The table lists the estimated Vickers hardness and volume per atom of 6 crystals of space group Cc, calculated with PBEsol in the unnamed code. Such calculations leave open whether each crystal here can actually be made, and a few are known only on paper.

| crystal | estimated Vickers hardness (GPa) | volume per atom (Å³) |
|---|---|---|
| AlGaInN3 | 14 | 12.2 |
| Ge2SiN4 | 17 | 10.7 |
| Ga2InAsP2 | 6 | 22.5 |
| GaIn2AsP2 | 5 | 24.3 |
| In3AsP2 | 5 | 26.3 |
| Ge2SnN4 | 10 | 12.4 |

The volume per atom of In3AsP2, 26.3 Å³, is the largest in the table, and that of Ge2SiN4, 10.7 Å³, is the smallest. The estimated Vickers hardness and the volume per atom tend to move in opposite directions across the table. Among the crystals, 3 contain phosphorus. Their mean volume per atom is 24.4 Å³, that of the others 11.8 Å³.